# The ionisation energy, minimum direct gap and electron affinity of films that contain aluminium

The table below lists the ionisation energy, minimum direct gap and electron affinity of 13 films that contain aluminium, which we calculate with HSE06@PBE in GPAW 26.7.0. For the structures, we rely on a prior relaxation with r2SCAN.

| crystal | crystal structure | film | ionisation energy (eV) | minimum direct gap (eV) | electron affinity (eV) |
|---|---|---|---|---|---|
| AlGa2P3(100) | C2 | 5.8 Å | 5.94 | 1.21 | 4.7 |
| AlGaInP3(010) | Cm | 5.9 Å | 5.93 | 1.56 | 4.6 |
| AlGa2AsP2(11-20) | P3m1 | 7.9 Å | 5.78 | 2.23 | 3.9 |
| Al2GaSb3(010) | Imm2 | 19.6 Å | 4.99 | 1.62 | 3.8 |
| Al3Ga3Sb2As4(010) | Cm | 18.8 Å | 5.00 | 1.33 | 3.8 |
| Al2GaN3(11-20) | P-3m1 | 8.7 Å | 5.52 | 1.71 | 3.8 |
| Al2InSb3(100) | Imm2 | 8.9 Å | 5.07 | 1.55 | 3.7 |
| AlIn2Sb3(010) | Imm2 | 20.3 Å | 4.83 | 1.14 | 3.7 |
| AlGaO3(010) | Cc | 5.6 Å | 8.41 | 4.94 | 3.5 |
| Al2GaAsP2(11-20) | P3m1 | 3.9 Å | 6.25 | 2.96 | 3.4 |
| AlInSbP(11-20) | P3m1 | 4.2 Å | 5.77 | 2.51 | 3.4 |
| Li3AlGa2Se3S3(010) | Cm | 11.0 Å | 6.34 | 3.25 | 3.3 |
| TaAlO4(001) | P2/c | 7.3 Å | 7.85 | 4.86 | 3.0 |

The table shows a general tendency for the electron affinity to decrease as the minimum direct gap increases, although not in every case. An exception is AlGa2AsP2(11-20): its minimum direct gap of 2.23 eV is larger than that of AlIn2Sb3(010) (1.14 eV), while its electron affinity of 3.9 eV is larger than that of AlIn2Sb3(010) (3.7 eV). Averaged over the 5 crystals that contain phosphorus, the electron affinity is 4.0 eV, compared with 3.6 eV for the rest. AlGa2P3(100) has the largest electron affinity in the table, 4.7 eV, and TaAlO4(001) has the smallest, 3.0 eV.